Table of crystals of space group Pmmm that contain copper with lattice parameter a, formation energy, density of states near the Fermi level and lattice parameter b

We tabulate the lattice parameter a, formation energy, density of states near the Fermi level and lattice parameter b for 6 crystals of space group Pmmm that contain copper. Every entry was calculated. The method is LDA, and the program is SIESTA 5.4.2.

| crystal | a (Å) | formation energy (eV/atom) | DOS within 0.2 eV of the Fermi level (states/eV per atom) | b (Å) |
|---|---|---|---|---|
| Mn2AlCu | 2.59 | 0.08 | 0.94 | 3.5860 |
| Cu3Pt | 2.65 | -0.08 | 0.33 | 3.4665 |
| Cu2SeI2 | 3.84 | -0.12 | 0.93 | 3.8785 |
| NiCuPdSn | 3.70 | -0.21 | 0.42 | 3.7321 |
| CuAuPd4Sn2 | 3.93 | -0.34 | 0.56 | 3.9205 |
| AlCuAgPt | 3.55 | -0.39 | 0.36 | 3.8408 |

The lattice parameter b mostly grows with the lattice parameter a. A few crystals may break this pattern. An exception: Cu3Pt has a lattice parameter a of 2.65 Å, above the 2.59 Å of Mn2AlCu. Its lattice parameter b, 3.4665 Å, is smaller than the 3.5860 Å of Mn2AlCu. Of all crystals here, CuAuPd4Sn2 has the largest lattice parameter a. Its value is 3.93 Å. The smallest lattice parameter a is that of Mn2AlCu, at 2.59 Å.